Computed density of states near the Fermi level, net spin moment per atom, degree of spin polarisation near the Fermi level and density of crystals that contain samarium

The table below gives the density of states near the Fermi level, net spin moment per atom, degree of spin polarisation near the Fermi level and density of 7 crystals that contain samarium, all calculated with r2SCAN in VASP.

| crystal | DOS within 0.2 eV of the Fermi level (states/eV per atom) | net moment per atom (μB) | degree of spin polarisation (%) | density (g/cm³) |
|---|---|---|---|---|
| SmCd (CsCl type) | 3.665 | 2.98 | 84.28 | 7.5 |
| LiSmHg2 (Heusler) | 2.211 | 1.53 | 63.06 | 9.6 |
| SmH2 (fluorite) | 1.748 | 1.98 | 95.41 | 5.9 |
| Sm2TeO2 (I4/mmm) | 1.265 | 2.01 | 88.03 | 7.3 |
| SmGa3Pd (I-4m2) | 0.962 | 1.17 | 52.89 | 8.0 |
| SmGa3Ag (I-4m2) | 0.866 | 1.16 | 65.95 | 7.7 |
| SmGa3Au (I-4m2) | 0.864 | 1.15 | 64.72 | 9.3 |

Crystals with a larger net spin moment per atom mostly have a higher density of states near the Fermi level as well, though not without exceptions. An exception is Sm2TeO2: its net spin moment per atom is larger than that of LiSmHg2 (2.01 μB against 1.53 μB), yet its density of states near the Fermi level is lower (1.265 states/eV per atom against 2.211 states/eV per atom). The density of states near the Fermi level is highest for SmCd (3.665 states/eV per atom) and lowest for SmGa3Au (0.864 states/eV per atom).